We calculate the formation energy and Young's modulus of 11 crystals that contain titanium with MACE-MPA-0, using MACE, and collect the results in the table below.

| crystal | structure | formation energy (eV/atom) | Young's modulus (GPa) |
|---|---|---|---|
| Sr2TiRuS6 | I4/m | -1.17 | 80.74 |
| TiVAs | P4/nmm | -0.39 | 133.30 |
| Ti5Ni3Si8 | Pm | -0.57 | 157.14 |
| TiPdPt2 | P4mm | -0.50 | 162.48 |
| Ti2Cr6CN3 | C2 | -0.52 | 191.51 |
| ZrTiSi2 | P2_1/m | -0.82 | 233.04 |
| TiTaSi | Pnma | -0.59 | 241.80 |
| Ba2HfTiO6 | Fm-3m | -3.37 | 242.13 |
| Ti3CrN4 | Pm-3m | -1.43 | 316.18 |
| Zr5TiV2C4N4 | P2/m | -1.17 | 381.33 |
| TiSiO4 | Cmmm | -2.94 | 382.31 |

A higher Young's modulus largely goes together with a lower formation energy, though not for every pair of crystals. The tendency does not hold for Ti2Cr6CN3 and Sr2TiRuS6. With a Young's modulus of 191.51 GPa, Ti2Cr6CN3 exceeds Sr2TiRuS6 (80.74 GPa) in this respect, but its formation energy of -0.52 eV/atom is higher than that of Sr2TiRuS6, which is -1.17 eV/atom.

Another exception involves Zr5TiV2C4N4 and Ba2HfTiO6. The Young's modulus of Zr5TiV2C4N4 is higher, at 381.33 GPa compared with 242.13 GPa, but its formation energy of -1.17 eV/atom is higher than the -3.37 eV/atom of Ba2HfTiO6. Close agreement in Young's modulus, 381.33 GPa for Zr5TiV2C4N4 and 382.31 GPa for TiSiO4, comes with a clear difference in formation energy, -1.17 eV/atom and -2.94 eV/atom. Some of these crystals exist only on paper, and calculations of this kind do not tell whether the others can be made.